Below are 6 crystals that contain bismuth. Their density, mean nearest-neighbour distance and formation energy come from PET-OMat-S calculations run in UPET 0.3.1. Mean atomic masses are given for comparison. They follow from the formula and are not an output of the calculations.

| crystal | structure | density (g/cm³) | mean nearest-neighbour distance (Å) | formation energy (eV/atom) | mean atomic mass (u) |
|---|---|---|---|---|---|
| Ba2InBi | Amm2 | 5.86 | 3.4263 | -0.6693 | 149.62 |
| In2Bi | P6/mmm | 8.01 | 3.2727 | 0.0536 | 146.21 |
| AgBiTe2 | R-3m | 7.94 | 3.0688 | -0.1444 | 143.01 |
| Ag5Bi | R32 | 10.34 | 2.9797 | 0.0650 | 124.72 |
| Li2AgBi | F-43m | 6.84 | 2.9653 | -0.3461 | 82.68 |
| SrPd2BiP | I4mm | 8.05 | 2.6895 | -0.6444 | 108.08 |

Of the crystals in the table, Ba2InBi has the largest mean nearest-neighbour distance, 3.4263 Å, and SrPd2BiP the smallest, 2.6895 Å. On the whole, the mean atomic mass rises with the mean nearest-neighbour distance: where the mean nearest-neighbour distance is larger, the mean atomic mass tends to be higher too. This does not hold for Li2AgBi against SrPd2BiP. With 2.9653 Å its mean nearest-neighbour distance is larger than the 2.6895 Å of SrPd2BiP, but its mean atomic mass is lower: 82.68 u compared with 108.08 u. With a mean nearest-neighbour distance of 2.9797 Å for Ag5Bi and 2.9653 Å for Li2AgBi, the two are close in mean nearest-neighbour distance. Their mean atomic masses, 124.72 u and 82.68 u, are not.